### Change in volume per atom, distance to the site's neighbours and substitution energy of germanium-doped crystals

Listed here are 10 germanium-doped crystals together with their change in volume per atom, distance to the site's neighbours and substitution energy, each obtained from an r2SCAN calculation in the unnamed code.

```
crystal      crystal structure                                                                defect  change in volume (%)  mean distance to neighbours (Å)  substitution energy (eV)
BaTiO3                    P4mm                                            Ge-doped, cell of 30 atoms                10.864                            2.412                      9.41
AlN                   wurtzite  Ge-doped, +2.4% biaxial strain in the (0001) plane, cell of 72 atoms                 0.380                            2.046                      5.17
AlGa3As2P2                  Cm                                            Ge-doped, cell of 32 atoms                 0.831                            2.471                      1.95
TaNb3AsP3                   Cm                                            Ge-doped, cell of 24 atoms                 0.938                            2.599                      1.91
HgTe               zinc blende                                            Ge-doped, cell of 54 atoms                -0.967                            2.552                      1.80
AlAs                 NiAs type                                            Ge-doped, cell of 72 atoms                 0.132                            2.638                      1.34
AlGa2In2Sb5                R3m                                            Ge-doped, cell of 40 atoms                 0.551                            2.744                      1.16
ZrTiSi2                 Pmn2_1                                            Ge-doped, cell of 32 atoms                 0.436                            2.681                      0.32
In2SnTe                  I-42d                                            Ge-doped, cell of 32 atoms                -1.346                            2.655                      0.03
Nb3Sn                    Pm-3n                                            Ge-doped, cell of 32 atoms                -1.060                            2.876                     -0.43
```

The substitution energy and the distance to the site's neighbours largely move against each other, and a smaller distance to the site's neighbours is found mostly among the crystals whose substitution energy is higher. Not every pair follows it, however. For Ge-doped AlGa2In2Sb5 the substitution energy is 1.16 eV and for Ge-doped In2SnTe it is 0.03 eV, so Ge-doped AlGa2In2Sb5 has the higher substitution energy, but its distance to the site's neighbours of 2.744 Å is larger than the 2.655 Å found for Ge-doped In2SnTe. The highest substitution energy in the set belongs to Ge-doped BaTiO3 (9.41 eV), and the lowest belongs to Ge-doped Nb3Sn (-0.43 eV). The defect energies are for neutral defects, where atoms are exchanged with the pure elements.